Let's start with the table. It has 13 crystals of space group P-1 that contain nitrogen, and the effective electron mass, lattice parameter b and mean nearest-neighbour distance for each come from calculations with PBE in VASP 6.6.1.

| crystal | electron mass (mₑ) | b (Å) | mean nearest-neighbour distance (Å) |
|---|---|---|---|
| HfNF | 1.07 | 5.6121 | 2.069 |
| Rb3Ag2AuC6N6 | 0.87 | 8.0053 | 1.627 |
| Rb3AgAu2C6N6 | 0.81 | 8.0010 | 1.623 |
| YAl10InN12 | 0.52 | 6.6922 | 2.005 |
| ScAl2Ga2N5 | 0.50 | 6.0043 | 2.058 |
| YSc4Al4InN10 | 0.44 | 6.1901 | 2.125 |
| Sc2AlGaN4 | 0.41 | 6.1709 | 2.122 |
| Sc8GaInN10 | 0.35 | 6.4038 | 2.224 |
| Sc8AlInN10 | 0.33 | 6.3787 | 2.202 |
| Sc2Al3GaN6 | 0.32 | 6.7670 | 2.072 |
| Sc8AlGaN10 | 0.29 | 6.3065 | 2.198 |
| ScInN2 | 0.16 | 6.5181 | 2.273 |
| YScIn2N4 | 0.13 | 6.6464 | 2.304 |

For mean nearest-neighbour distance, the two ends are YScIn2N4 at 2.304 Å and Rb3AgAu2C6N6 at 1.623 Å. There's a tendency here in the other direction. Where the mean nearest-neighbour distance is larger, the effective electron mass is usually smaller. If you compare HfNF with Rb3AgAu2C6N6, it goes against the trend. HfNF has the larger mean nearest-neighbour distance (2.069 Å against 1.623 Å), and still its effective electron mass (1.07 mₑ) is larger than that of Rb3AgAu2C6N6 (0.81 mₑ). Likewise for YSc4Al4InN10 and Sc2Al3GaN6: YSc4Al4InN10 comes with the larger mean nearest-neighbour distance (2.125 Å versus 2.072 Å), and still the effective electron mass of YSc4Al4InN10 is larger than that of Sc2Al3GaN6, 0.44 mₑ as opposed to 0.32 mₑ.